Listed below are the minimum direct gap, mean nearest-neighbour distance and layer spacing of 7 sheets that contain germanium, as calculated with LDA in CP2K.

```
crystal                     form  minimum direct gap (eV)  mean nearest-neighbour distance (Å)  layer spacing (Å)
Ge2Sb2Se5               2 layers                    0.162                               2.7610            15.6632
GeBi2Te4                2 layers                    0.557                               3.0003            13.5720
GeBiSbTe4               2 layers                    0.456                               2.9812            13.5073
GeSb2Te3S               2 layers                    0.173                               2.8573            13.1081
GeIBr      turned 180°, I over I                    2.125                               2.8477             6.3957
Ge3Sb2O9                2 layers                    3.814                               1.7598             4.6810
GeC                     3 layers                    0.659                               1.8302             3.5007
```

Of all entries, Ge2Sb2Se5 has the largest layer spacing (15.6632 Å) and GeC the smallest (3.5007 Å). Sorting by minimum direct gap brings out a trend: the layer spacing is mostly smaller where the minimum direct gap is larger, even if not in every case. Against this tendency, GeBi2Te4 has a larger minimum direct gap than GeSb2Te3S (0.557 eV against 0.173 eV) but a larger layer spacing (13.5720 Å against 13.1081 Å). For the crystals that contain tellurium, 3 in number, the mean layer spacing is 13.3958 Å. The rest come to 7.5602 Å.